For 10 crystals that contain tin, we report the band gaps as obtained from calculations with CAM-B3LYP, run in VASP 6.6.1. The crystal structures used here had already been relaxed with HSE06 before these calculations were run. The column with the mean atomic mass is taken from the formula of each crystal rather than from the calculations.

| crystal | mean atomic mass (u) | band gap (eV) |
|---|---|---|
| MgIn2SnAs4 (I-42m) | 84 | 3.195 |
| MgIn2SnAs4 (I-4) | 84 | 3.060 |
| MgIn2SnAs4 (P1) | 84 | 2.931 |
| MgIn2SnAs4 (Aem2) | 84 | 3.022 |
| Sn3N4 (P6_3/m) | 59 | 4.449 |
| SiSn5N8 (Pm) | 52 | 4.905 |
| ZnSnO3 (Amm2) | 46 | 5.225 |
| GeSnO4 (I-4) | 43 | 7.730 |
| Si3Sn3N8 (Pm) | 39 | 6.179 |
| Si5SnN8 (Pm) | 27 | 7.873 |

- The band gap ranges from 2.931 eV for MgIn2SnAs4 (P1) up to 7.873 eV for Si5SnN8.
- As a rule, though not without exceptions, the crystals whose band gap is larger are those whose mean atomic mass is lower.
- Set against Si3Sn3N8, GeSnO4 breaks the pattern: with 7.730 eV its band gap is larger than the 6.179 eV of Si3Sn3N8, but with 43 u its mean atomic mass is higher than the 39 u of Si3Sn3N8.
- Averaged over the 4 crystals that contain indium, the band gap is 3.052 eV. For the remaining crystals the mean is 6.060 eV.